# Calculated mean nearest-neighbour distance, density and shear modulus of crystals of space group Pm

For 12 crystals of space group Pm, I ran PET-OMAD-S calculations in UPET and collected the mean nearest-neighbour distance, density and shear modulus in the table below.

```
crystal       mean nearest-neighbour distance (Å)  density (g/cm³)  shear modulus (GPa)
PdPt3Si4                                    2.420             11.3                 64.7
HfTiTa2Si8                                  2.515              7.6                 83.3
Ti5Pt3Si8                                   2.478              7.6                 46.3
Ti2PtMoSi4                                  2.445              7.2                 55.3
ZrHfTi2Si3Ge                                2.547              6.7                 86.4
ZnGa2SnN4                                   1.962              6.4                 79.5
ZnCd4HgTe6                                  2.753              6.2                 14.4
Ge6Te2Se3S                                  2.675              5.8                 24.1
Ga5In3Sb8                                   2.678              5.6                 23.2
Al4Ga5InSb10                                2.659              5.1                 26.4
Mg2Zn2Te3Se                                 2.605              4.6                 16.5
Sr3CaBr2N2                                  2.677              4.5                 31.4
```

The shear modulus and the mean nearest-neighbour distance tend to move in opposite directions in this table. Compare ZrHfTi2Si3Ge with PdPt3Si4: at 86.4 GPa against 64.7 GPa, the shear modulus of ZrHfTi2Si3Ge is higher, while its mean nearest-neighbour distance of 2.547 Å is larger than the 2.420 Å of PdPt3Si4. For the 3 crystals that contain tellurium, the mean shear modulus comes to 18.3 GPa, compared with 55.2 GPa for all other entries.